Volume per atom, effective electron mass and minimum direct gap of 19 crystals of four elements, from SCAN+rVV10 calculations in VASP.

| crystal | structure | volume per atom (Å³) | electron mass (mₑ) | minimum direct gap (eV) |
|---|---|---|---|---|
| Ga4SbAs2P | P-42m | 23.3 | 0.04 | 0.36 |
| LiIn3Sb2Te2 | P-4m2 | 33.5 | 0.05 | 0.38 |
| CuAu2PS4 | I-4 | 19.0 | 0.13 | 0.72 |
| Al4SbAs2P | P-42m | 23.6 | 0.22 | 0.86 |
| Al3CuAs2Te2 | P-4m2 | 24.7 | 0.38 | 0.99 |
| Al3CuP2Se2 | P-4m2 | 20.8 | 0.40 | 1.18 |
| MgCd3Se2S2 | R3m | 26.0 | 0.15 | 1.27 |
| InB4Sb4P | I-4 | 18.9 | 0.34 | 1.32 |
| MgGaInS4 | R3m | 21.3 | 0.22 | 1.38 |
| LaTaSn2O6 | Fm-3m | 15.7 | 0.28 | 1.50 |
| ScInSeS | R3m | 24.3 | 0.53 | 1.67 |
| Zn2SiSnP4 | I-4 | 20.4 | 0.40 | 1.71 |
| GaWBiO6 | P312 | 12.6 | 0.71 | 2.00 |
| ScTaSn2O6 | Fm-3m | 13.2 | 0.26 | 2.18 |
| SrCaSn2O6 | P4/mmm | 13.1 | 0.23 | 2.43 |
| Na2CuPS4 | I-4 | 20.2 | 2.01 | 2.45 |
| GaBiSO6 | P312 | 11.2 | 0.67 | 2.74 |
| ScTaPb2O6 | Pmm2 | 13.6 | 0.33 | 3.08 |
| Mg2GeSnO6 | C2/m | 9.9 | 0.29 | 3.11 |

LiIn3Sb2Te2 has the largest volume per atom (33.5 Å³), and Mg2GeSnO6 has the smallest volume per atom (9.9 Å³). Crystals with a larger minimum direct gap mostly have a smaller volume per atom. An exception is ScInSeS: its minimum direct gap is larger than that of CuAu2PS4 (1.67 eV against 0.72 eV), yet its volume per atom is larger (24.3 Å³ against 19.0 Å³). The same holds for MgCd3Se2S2 against Ga4SbAs2P, where the minimum direct gap is larger for MgCd3Se2S2 (1.27 eV against 0.36 eV) while the volume per atom is larger (26.0 Å³ against 23.3 Å³). For the 7 crystals that contain oxygen, the mean volume per atom is 12.8 Å³, compared with 23.0 Å³ for the rest.